The band gap, mean nearest-neighbour distance and surface energy shown below were not measured but calculated, with r2SCAN in VASP 6.6.1, for 9 films that contain yttrium.

| crystal | crystal structure | film | band gap (eV) | mean nearest-neighbour distance (Å) | surface energy (J/m²) |
|---|---|---|---|---|---|
| YNbO4(001) | P2/c | 5.3 Å | 4.588 | 1.924 | 0.99 |
| PaYO4(110) | I4_1/amd | 3.8 Å | 3.414 | 2.151 | 1.21 |
| NaYS2(11-20) | R-3m | 8.0 Å | 2.851 | 2.662 | 0.92 |
| CsYHgSe3(110) | Cmcm | 8.1 Å | 2.561 | 2.806 | 0.33 |
| YSc2AlInN5(010) | Imm2 | 4.6 Å | 1.568 | 2.163 | 1.00 |
| YNiC2(010) | Amm2 | 9.0 Å | 0.000 | 1.794 | 2.28 |
| YAg(110) | CsCl type | 7.6 Å | 0.000 | 3.058 | 1.10 |
| YB2(11-20) | P6/mmm | 8.2 Å | 0.000 | 2.048 | 2.10 |
| Y2Pd2Pb(100) | P4/mbm | 7.7 Å | 0.000 | 2.867 | 1.24 |

The surface energy and the band gap generally move in opposite directions here: where the surface energy is higher, the band gap is usually smaller. We should not expect the rule to hold for every pair. For YNbO4(001) and CsYHgSe3(110), the surface energy values are 0.99 J/m² and 0.33 J/m², so YNbO4(001) has the higher one, but the band gap values are 4.588 eV and 2.561 eV, and the band gap of YNbO4(001) is larger. Looking only at the surface energy, we could hardly tell YNbO4(001) (0.99 J/m²) from YSc2AlInN5(010) (1.00 J/m²). Their band gap, on the other hand, is clearly different, with 4.588 eV and 1.568 eV.